## Computed density, band gap and width of the top valence band for crystals with the chalcopyrite structure

Below are density, band gap and width of the top valence band for 6 crystals with the chalcopyrite structure. All numbers come from our own r2SCAN calculations in the unnamed code.

<table>
<tr><th>crystal</th><th>density (g/cm³)</th><th>band gap (eV)</th><th>top valence band width (eV)</th></tr>
<tr><td>CdGeAs2</td><td>5.50</td><td>0.10</td><td>1.2</td></tr>
<tr><td>CuInS2</td><td>4.75</td><td>0.36</td><td>0.8</td></tr>
<tr><td>GaCuSe2</td><td>5.54</td><td>0.57</td><td>0.9</td></tr>
<tr><td>ZnSnP2</td><td>4.52</td><td>1.25</td><td>1.4</td></tr>
<tr><td>ZnGeP2</td><td>4.17</td><td>1.43</td><td>1.5</td></tr>
<tr><td>ZnSiP2</td><td>3.41</td><td>1.55</td><td>1.3</td></tr>
</table>

We see a general tendency for a larger width of the top valence band to go with a larger band gap. Compare CdGeAs2 with CuInS2: the width of the top valence band of CdGeAs2 is larger (1.2 eV against 0.8 eV), and still its band gap is smaller, at 0.10 eV against 0.36 eV.